Worked example: formation energy, volume per atom and density of crystals that contain tungsten

Below you will find 11 crystals that contain tungsten, together with their formation energy, volume per atom and density. These numbers were calculated using GPAW and PBEsol. Unlike the other columns, the mean atomic mass is simply worked out from the formula of each crystal.

| crystal | structure | formation energy (eV/atom) | volume per atom (Å³) | mean atomic mass (u) | density (g/cm³) |
|---|---|---|---|---|---|
| K3NaW2O6 | P-3 | −1.77 | 20.18 | 50.33 | 4.141 |
| BaCaW2S6 | P4/mmm | −0.97 | 20.90 | 73.74 | 5.860 |
| AlW | Cmcm | 0.08 | 15.05 | 105.41 | 11.627 |
| Cr2WSi6 | C222 | −0.41 | 12.31 | 50.70 | 6.839 |
| TaW14Mo | I-42m | 0.07 | 16.02 | 178.17 | 18.466 |
| Ag3W5 | C2/m | 0.62 | 16.00 | 155.35 | 16.121 |
| TiWO4 | P2_1/c | −2.48 | 10.81 | 49.28 | 7.574 |
| Ag2WGeSe6 | R3 | −0.13 | 22.06 | 94.60 | 7.120 |
| TaNb2Al2W3 | C2 | −0.12 | 16.06 | 121.53 | 12.564 |
| Al5W | R-3c | −0.15 | 15.22 | 53.12 | 5.796 |
| TaW4Mo3 | Pm | 0.07 | 16.02 | 150.52 | 15.600 |

Of the crystals in the table, TaW14Mo has the highest density, at 18.466 g/cm³, and K3NaW2O6 has the lowest, at 4.141 g/cm³. There is a tendency here: the higher the density, the higher the mean atomic mass. It does not hold for every pair. Not every pair follows this. The mean atomic mass of TiWO4 (49.28 u) is lower than that of BaCaW2S6 (73.74 u), even though TiWO4 has a higher density, 7.574 g/cm³ against 5.860 g/cm³. BaCaW2S6 is the less dense of the two even though its atoms are heavier. The reason is that they take up more room: a volume per atom of 20.90 Å³ against 10.81 Å³ for TiWO4. Since density is mean atomic mass over volume per atom, the extra room outweighs the extra mass.